Calculations with PET-OMat-S+D3(BJ) in UPET 0.3.1 provide the energy above the bulk and layer spacing of the 7 sheets that contain calcium shown in the table below.

```
crystal       form  energy above the bulk (J/m²)  layer spacing (Å)
CaBiS2F   2 layers                         0.675             13.749
CaPb3I8   2 layers                         0.198              6.956
CaCdBr4   2 layers                         0.195              6.329
CaMg2Cl6  2 layers                         0.206              5.847
CaMgCl4   2 layers                         0.204              5.834
CaCdCl4   2 layers                         0.199              5.826
CaH2O2    3 layers                         0.612              4.747
```

Within this set, the largest layer spacing belongs to CaBiS2F (13.749 Å), while the smallest layer spacing is found for CaH2O2 (4.747 Å). The table offers no clear connection between the energy above the bulk of a crystal and its layer spacing.